Exercise: minimum direct gap and electron affinity for a set of films that contain antimony

The values in the table were not taken from experiment but calculated with PBE in CP2K 2026.2: they gave the minimum direct gap and electron affinity of 9 films that contain antimony. Before these calculations, the crystal structures had been relaxed with PBEsol.

```
crystal            crystal structure    film  minimum direct gap (eV)  electron affinity (eV)
AlInSbN(11-20)                  P3m1   3.9 Å                      1.5                   3.513
GaIn4SbAs4(11-20)                R3m   4.3 Å                      1.7                   3.623
ZnSb(010)                       Pbca   7.7 Å                      0.9                   3.884
In3SbP2(100)                   I-4m2   8.6 Å                      0.7                   4.003
Ga3Sb2As(100)                  I-4m2  10.6 Å                      0.4                   4.062
Ge2BiSbTe5(010)                   Cm  12.1 Å                      0.5                   4.107
Ge2Sb2Te5(010)                    Cm  12.0 Å                      0.4                   4.144
Ga2In3Sb5(100)                    C2  15.1 Å                      0.7                   4.151
Ga5Sb2As2P(11-20)                R3m   6.2 Å                      0.3                   4.706
```

- On the whole, the minimum direct gap was smaller where the electron affinity was larger.
- Comparing Ga2In3Sb5(100) with Ga3Sb2As(100) gave a counterexample. The electron affinity of Ga2In3Sb5(100), 4.151 eV, was larger than that of Ga3Sb2As(100), 4.062 eV, whereas its minimum direct gap, 0.7 eV, was larger than the 0.4 eV found for Ga3Sb2As(100).
- The 4 crystals that contain indium had a mean minimum direct gap of 1.1 eV, against 0.5 eV for the rest.